**Table of lattice parameter a, density and minimum direct gap for crystals of space group R3m that contain nitrogen**

The following table holds the lattice parameter a, density and minimum direct gap of 15 crystals of space group R3m that contain nitrogen. The values come from calculations in SIESTA with LDA. The calculations do not determine the mean atomic mass, which the formula gives.

```
crystal    a (Å)  density (g/cm³)  mean atomic mass (u)  minimum direct gap (eV)
YScIn2N4   3.296              7.0                    52                    1.319
Zr2BrN2Cl  3.589              5.2                    54                    2.011
ScBN2      2.943              3.6                    21                    2.536
AlN        3.076              3.3                    20                    4.494
LiAlNCl    3.092              3.0                    21                    4.250
AgBiNCl    3.615              8.2                    92                    1.313
GaInN2     3.336              6.7                    53                    0.404
SiGeN2     2.928              4.1                    32                    2.136
BN         2.506              2.4                    12                    4.536
Ti2BrN2Cl  3.364              4.5                    40                    1.132
Hf2BrN2Cl  3.543              8.3                    83                    2.368
ScAl2GaN4  2.965              5.1                    28                    2.251
AlGa4P4N   3.694              4.1                    44                    0.181
ScAlIn2N4  3.146              6.8                    45                    1.806
LiYNCl     3.485              3.9                    36                    3.405
```

BN shows the largest minimum direct gap in the table, 4.536 eV. The smallest minimum direct gap, 0.181 eV, belongs to AlGa4P4N. In most cases, a higher mean atomic mass goes with a smaller minimum direct gap. Compared with Ti2BrN2Cl, Hf2BrN2Cl has a higher mean atomic mass (83 u against 40 u) but a minimum direct gap that is larger (2.368 eV against 1.132 eV). This pair runs against the tendency. Replacing one element by the next one down its group gives the series Ti2BrN2Cl 1.132 eV, Zr2BrN2Cl 2.011 eV, Hf2BrN2Cl 2.368 eV. The minimum direct gap increases at each step. The mean minimum direct gap is 0.945 eV among the 3 crystals that contain gallium and 2.609 eV among the others.